Transverse speed of sound, longitudinal speed of sound and product of resistivity and mean free path of crystals that contain cobalt

We calculated the transverse speed of sound, longitudinal speed of sound and product of resistivity and mean free path of 11 crystals that contain cobalt with PBEsol. The calculations used GPAW 26.7.0. The table gives the results.

```
crystal             transverse speed of sound (km/s)  longitudinal speed of sound (km/s)  resistivity × mean free path (×10⁻¹⁶ Ω m²)
AlCo (CsCl type)                               4.322                                7.48                                      17.006
NbCo2Rh (P4/mmm)                               3.797                                6.71                                       9.233
CoSi2 (fluorite)                               3.754                                7.56                                       9.275
AlCo2W (P4/mmm)                                3.568                                6.23                                      12.485
NbAlCo2 (P4/mmm)                               3.563                                6.60                                       8.123
FeCo (CsCl type)                               3.457                                6.45                                       7.366
TaCo3 (Cu3Au type)                             3.442                                6.11                                       9.596
TaCo2Cu (P4/mmm)                               3.069                                5.67                                      35.590
TaAlCo2 (P4/mmm)                               3.048                                5.71                                       8.375
CoCu3 (Cu3Au type)                             2.518                                5.32                                       8.590
CoNiSn2 (P4/mmm)                               1.500                                4.16                                      11.000
```

Product of resistivity and mean free path and transverse speed of sound vary without a clear pattern across the table.